We used GPAW 26.7.0 with PBE to calculate the surface energy, ionisation energy, electron affinity and mean nearest-neighbour distance of 6 films that contain arsenic, and the table summarizes what came out.

```json
[
  {"crystal": "GaB2As3(100)", "crystal structure": "Imm2", "film": "5.4 Å", "surface energy (J/m²)": 0.86, "ionisation energy (eV)": 5.29, "electron affinity (eV)": 5.251, "mean nearest-neighbour distance (Å)": 2.14},
  {"crystal": "B2SbAs(11-20)", "crystal structure": "P3m1", "film": "3.6 Å", "surface energy (J/m²)": 0.79, "ionisation energy (eV)": 5.21, "electron affinity (eV)": 4.271, "mean nearest-neighbour distance (Å)": 2.03},
  {"crystal": "Al3Ga2SbAs4(11-20)", "crystal structure": "R3m", "film": "6.2 Å", "surface energy (J/m²)": 0.62, "ionisation energy (eV)": 5.13, "electron affinity (eV)": 4.846, "mean nearest-neighbour distance (Å)": 2.50},
  {"crystal": "GaAs(110)", "crystal structure": "zinc blende", "film": "8.1 Å", "surface energy (J/m²)": 0.56, "ionisation energy (eV)": 4.98, "electron affinity (eV)": 3.881, "mean nearest-neighbour distance (Å)": 2.48},
  {"crystal": "Ga2BAs3(100)", "crystal structure": "Imm2", "film": "7.6 Å", "surface energy (J/m²)": 0.54, "ionisation energy (eV)": 4.93, "electron affinity (eV)": 4.343, "mean nearest-neighbour distance (Å)": 2.21},
  {"crystal": "GaCuAsCl(010)", "crystal structure": "Cc", "film": "7.9 Å", "surface energy (J/m²)": 0.17, "ionisation energy (eV)": 4.90, "electron affinity (eV)": 3.743, "mean nearest-neighbour distance (Å)": 2.31}
]
```

Without exception, the crystals stand in the same order whether they are ranked by ionisation energy or by surface energy. Across the table, the ionisation energy ranges from 4.90 eV for GaCuAsCl(010) to 5.29 eV for GaB2As3(100).